Calculated maximum zone-centre phonon frequency without LO shift, longitudinal speed of sound, elastic constant C44 and Debye temperature of crystals of four elements

This table gives calculated values of the maximum zone-centre phonon frequency without LO shift, longitudinal speed of sound, elastic constant C44 and Debye temperature for 14 crystals of four elements. The calculations used PBEsol as implemented in the unnamed plane-wave code. Calculations of this kind do not show whether all of these crystals can be made, and some of them exist only on paper.

```
crystal             max. phonon at Γ, no LO shift (cm⁻¹)  longitudinal speed of sound (km/s)  C44 (GPa)  elastic Debye temperature (K)
Ba2ZrTiSe6 (Fm-3m)                                270.88                                 4.4      25.22                            258
Mg2ZnCdO4 (P3m1)                                  604.96                                 5.8      26.29                            372
AmRbO2F2 (R-3m)                                   750.69                                 3.6      27.72                            253
Ba2ZrTiS6 (Fm-3m)                                 451.07                                 5.5      34.45                            354
Cu2ZnSnS4 (I-42m)                                 343.37                                 5.1      42.72                            319
Cd2SiSnP4 (I-4)                                   452.73                                 5.1      46.23                            323
LiYRhSb (F-43m)                                   344.22                                 4.9      68.91                            348
LiLuRhSb (F-43m)                                  352.73                                 4.4      77.19                            313
LiScRhSb (F-43m)                                  378.51                                 5.3      85.86                            387
Ba2NbGaO6 (P4/mmm)                                689.45                                 6.6     104.57                            537
TiAlCoRu (F-43m)                                  341.66                                 7.1     122.05                            574
Zn2GaPN4 (I-4)                                    865.08                                 7.7     147.23                            650
ZrMo3CN3 (P3m1)                                   674.53                                 8.6     229.53                            767
TiMo3CN3 (P3m1)                                   696.96                                 9.1     255.82                            843
```

- Among these crystals, the elastic constant C44 is highest for TiMo3CN3 and lowest for Ba2ZrTiSe6, at 255.82 GPa and 25.22 GPa respectively.
- There is a tendency for a higher elastic constant C44 to go with a higher Debye temperature.
- The trend does not hold everywhere. Compared with Mg2ZnCdO4, LiLuRhSb has a higher elastic constant C44 (77.19 GPa against 26.29 GPa), but its Debye temperature is lower (313 K against 372 K).
- Grouping the table shows a mean elastic constant C44 of 210.86 GPa among the 3 crystals that contain nitrogen and of 60.11 GPa among the remainder.